### Crystals of space group P2/m: lattice parameter a, lattice parameter b, density and minimum direct gap

This screening covers 6 crystals of space group P2/m. For each crystal, the lattice parameter a, lattice parameter b, density and minimum direct gap were computed at the RPBE level using SIESTA.

| crystal | a (Å) | b (Å) | density (g/cm³) | minimum direct gap (eV) |
|---|---|---|---|---|
| VZn4AlO8 | 5.2920 | 3.010 | 5.136 | 0.81 |
| Y2ScInN4 | 5.8595 | 3.407 | 5.891 | 0.86 |
| BaSrZrHfO6 | 5.9554 | 4.229 | 6.537 | 3.47 |
| Y2ScAlN4 | 5.7169 | 3.290 | 5.003 | 0.37 |
| Na2LiSc3S6 | 6.4576 | 3.856 | 2.731 | 0.16 |
| VAlCd4O8 | 5.6137 | 3.078 | 6.282 | 0.51 |

The density generally increases with the minimum direct gap. This holds for most, though not necessarily all, of the crystals. VZn4AlO8 and VAlCd4O8 run against this trend. VZn4AlO8 has the larger minimum direct gap (0.81 eV against 0.51 eV). Yet its density is lower, at 5.136 g/cm³ against 6.282 g/cm³. Of all crystals listed, BaSrZrHfO6 has the largest minimum direct gap (3.47 eV). Na2LiSc3S6 has the smallest minimum direct gap (0.16 eV). 3 crystals in the table contain oxygen. Their mean minimum direct gap is 1.60 eV. The remaining crystals average 0.46 eV.